**Calculated Poisson's ratio and Drude plasma energy for crystals that contain carbon**

The values in this table are Poisson's ratio and Drude plasma energy for 11 crystals that contain carbon, calculated in VASP at the PBEsol level.

```
crystal	Poisson's ratio	Drude plasma energy (eV)
YC2 (I4/mmm)	0.342	7.0
NbVCN (P3m1)	0.288	4.5
Nb3CN2 (Amm2)	0.266	3.5
HfNb2CN2 (P-3m1)	0.254	7.2
Hf2WCN2 (P3m1)	0.242	3.9
NbW2CN2 (P-6m2)	0.233	4.6
Ti2GaC (R-3m)	0.223	3.9
Hf3CN2 (P-3m1)	0.222	7.7
ZrTiC2 (P4/mmm)	0.211	3.3
ZrC (rock salt)	0.208	3.2
HfTi2C2N (I4mm)	0.200	5.0
```

Comparing the Poisson's ratio with the Drude plasma energy across the table, no obvious trend shows up.